We ran r2SCAN calculations in the unnamed code on 10 crystals that contain tellurium, and the table shows the resulting volume per atom and density.

```
crystal	structure	volume per atom (Å³)	density (g/cm³)
Sn2Te6C	C222	43.785	4.3
GeSn3Te4	R3m	31.941	6.1
ZnHgTeSe	R3m	28.920	6.8
GeTe	NiAs type	27.266	6.1
Th4AsP3Te4	I-42m	26.913	8.3
Li2Al3AgTe6	P31m	26.816	5.0
BaMo3Te3	P6_3/m	26.532	7.2
BeCu2GeTe2Se2	C2	22.890	5.6
Re3WTe4S4	R3m	21.863	8.7
Sr2MgTeO6	P4/mmm	12.711	5.5
```

Re3WTe4S4 shows the highest density in this set, 8.7 g/cm³, and Sn2Te6C the lowest, 4.3 g/cm³. We could not find any clear connection between the volume per atom and the density in these crystals. Mean atomic mass divided by volume per atom gives the density, and for masses in u and volumes in Å³ the conversion to g/cm³ is a factor of 1.6605. Although the volume per atom of Th4AsP3Te4 (26.913 Å³) is almost equal to that of Li2Al3AgTe6 (26.816 Å³), the two crystals differ markedly in density: 8.3 g/cm³ against 5.0 g/cm³.